### Crystals of three elements: calculated volume per atom, Poisson's ratio and shear modulus

For this exercise we took 13 crystals of three elements and calculated their volume per atom, Poisson's ratio and shear modulus with PET-OMat-S, using UPET. The results are in the table.

```
crystal	volume per atom (Å³)	Poisson's ratio	shear modulus (GPa)
B6PN5 (R3)	6.89	0.13	295
GaCu6Sb (Pmm2)	13.69	0.35	36
InNi2Sb (P4/mmm)	16.31	0.45	11
Hf3NbSi8 (C222)	15.82	0.22	100
Si5PbC6 (P3m1)	11.68	0.19	134
GePb5C4 (Imm2)	21.52	0.24	42
ZnHgS2 (Cm)	23.32	0.33	22
InAg9Sn2 (P-6m2)	19.82	0.42	12
Zr2HfN4 (I-42d)	15.82	0.41	25
CoPtB2 (P2_1/m)	9.40	0.39	60
Al2PN (P-4m2)	15.05	0.26	69
CoSiGe (half-Heusler)	13.97	0.34	54
TiTa3N2 (P3m1)	13.23	0.33	90
```

The Poisson's ratio and the shear modulus tended to move in opposite directions. Crystals whose Poisson's ratio was higher mostly had a shear modulus that was lower. The trend did not hold for every pair. CoPtB2 had the higher Poisson's ratio (0.39 against 0.33), yet its shear modulus (60 GPa) was higher than that of ZnHgS2 (22 GPa). The Poisson's ratio was highest for InNi2Sb at 0.45 and lowest for B6PN5 at 0.13.